For 18 crystals that contain potassium, minimum optical phonon frequency and minimum direct gap were calculated with r2SCAN, using the unnamed code. The results are collected below.

| crystal | structure | min. optical phonon at Γ (cm⁻¹) | minimum direct gap (eV) |
|---|---|---|---|
| KCd4P3 | R-3m | 41.43 | 0.3 |
| K4PI | R-3m | 42.99 | 0.4 |
| K2ZnCdP2 | P-6m2 | 54.19 | 0.6 |
| K2TaVO6 | P4/mmm | -582.88 | 0.9 |
| KNaGa2Te4 | I422 | 34.92 | 1.0 |
| K4GeCS6 | P-62m | 20.75 | 2.2 |
| KAg2Cl3 | Immm | -48.69 | 2.3 |
| ThKCuS3 | Cmcm | 48.77 | 2.3 |
| KAl4IO6 | P6/mmm | -81.54 | 2.4 |
| KBi4IO6 | P6/mmm | -63.39 | 2.5 |
| K3Ta2NbO9 | P4/mmm | -186.65 | 2.7 |
| KNaNb2O6 | R3m | -40.80 | 2.8 |
| K2CrO4 | Cmcm | -32.77 | 3.4 |
| KLaZr2O6 | P4/mmm | -71.38 | 3.8 |
| K3NaSe2O8 | P-3m1 | 36.87 | 4.7 |
| KCaCO3F | P-6m2 | 122.03 | 5.0 |
| K2WO4 | C2/m | 36.56 | 5.4 |
| K2NaAlF6 | Fm-3m | 64.37 | 8.2 |

No crystal in the table exceeds the minimum direct gap of K2NaAlF6, 8.2 eV, and none falls below that of KCd4P3, 0.3 eV. Across these crystals, the minimum direct gap varies without a clear dependence on the minimum optical phonon frequency. The mean minimum direct gap is 0.4 eV among the 3 crystals that contain phosphorus and 3.3 eV among the others. Any negative value among the phonon frequencies marks an imaginary mode, which indicates that the structure is not stable in this arrangement.